# Results for crystals that contain tellurium: formation energy and minimum direct gap

The table lists the formation energy and minimum direct gap of 13 crystals that contain tellurium, calculated with PBE in CP2K. No calculation enters the mean atomic mass, which the formula alone fixes.

| crystal | formation energy (eV/atom) | minimum direct gap (eV) | mean atomic mass (u) |
|---|---|---|---|
| CaTiTeO2 (P4/mmm) | -1.915 | 0.9 | 49.51 |
| RbYTe2 (P6_3/mmc) | -1.435 | 2.2 | 107.39 |
| K2LaScTe4 (C2/m) | -1.381 | 1.2 | 96.56 |
| Sr2YInTe5 (Cmc2_1) | -1.312 | 0.8 | 113.00 |
| SrPb2TeO6 (Fm-3m) | -1.300 | 2.2 | 72.56 |
| Na6TeSCl2 (C2) | -1.235 | 2.2 | 36.85 |
| BaTiTe2H2 (Pmm2) | -0.645 | 0.3 | 73.74 |
| NaInTe2 (I4/mcm) | -0.632 | 0.6 | 98.25 |
| MgZnCd2Te4 (Cm) | -0.552 | 1.0 | 103.11 |
| Al2Cu2TeSe3 (C2) | -0.534 | 0.7 | 68.20 |
| Cd5Te3Se2 (R3m) | -0.505 | 0.2 | 110.28 |
| Sn4PbTe4Se (I4mm) | -0.324 | 0.3 | 127.14 |
| Bi2Sb2Te5Se (Pm) | -0.189 | 0.4 | 137.85 |

As the minimum direct gap increases, the formation energy mostly decreases. SrPb2TeO6 and CaTiTeO2 run against this tendency: SrPb2TeO6 has the larger minimum direct gap (2.2 eV against 0.9 eV), yet its formation energy is higher, -1.300 eV/atom against -1.915 eV/atom. The formation energy ranges from -1.915 eV/atom for CaTiTeO2 to -0.189 eV/atom for Bi2Sb2Te5Se.

Such calculations leave open whether all of these crystals can be made. A few exist only on paper.